**Calculated gap between filled and empty levels and maximum atomic spin moment for vanadium-doped crystals**

Using PBE in CP2K, the gap between filled and empty levels and maximum atomic spin moment were calculated for 7 vanadium-doped crystals, and the results are tabulated below. Each structure had first been relaxed with r2SCAN.

```
crystal    crystal structure                     defect  gap between filled and empty levels (eV)  max. spin moment of an atom (μB)
Ba2HfTiO6              Fm-3m  V-doped, cell of 40 atoms                                     0.000                              1.02
Hf2SiSnO8              I-4m2  V-doped, cell of 24 atoms                                     0.000                              1.18
Na2MoO4               spinel  V-doped, cell of 28 atoms                                     0.018                              0.28
ZrTiO4                  C2/m  V-doped, cell of 36 atoms                                     0.820                              1.04
ZrSiC2                  P3m1  V-doped, cell of 32 atoms                                     0.000                              0.19
GeSn3O8                 Cmmm  V-doped, cell of 24 atoms                                     0.531                              1.10
HfSn3O8                 Pmmm  V-doped, cell of 24 atoms                                     0.398                              1.11
```

Sorting by gap between filled and empty levels does not bring the maximum atomic spin moment into any clear order.